This table lists the effective hole mass and effective electron mass of 7 crystals that contain selenium. All values were calculated with BLYP+D3 in SIESTA.

```
crystal            hole mass (mₑ)  electron mass (mₑ)
ZnSe (wurtzite)              0.27                0.10
Cd12TeSeS10 (P1)             0.35                0.11
Cd6SeS5 (Cm)                 0.34                0.12
Zn6Cd2TeSeS6 (Pm)            0.33                0.13
MgZnSe2 (Pca2_1)             0.42                0.16
Mg2Zn2SeS3 (P3m1)            0.63                0.20
MgSe (wurtzite)              0.59                0.20
```

Averaging the effective electron mass over the 3 crystals that contain magnesium gives 0.19 mₑ. The same average over the other crystals gives 0.12 mₑ. As a rule, the effective electron mass is larger where the effective hole mass is larger. This is a tendency, not a strict law. Cd12TeSeS10 and Zn6Cd2TeSeS6 are an example where the tendency fails: the effective hole mass of Cd12TeSeS10 is larger (0.35 mₑ against 0.33 mₑ), and still its effective electron mass, 0.11 mₑ, is smaller than the 0.13 mₑ found for Zn6Cd2TeSeS6.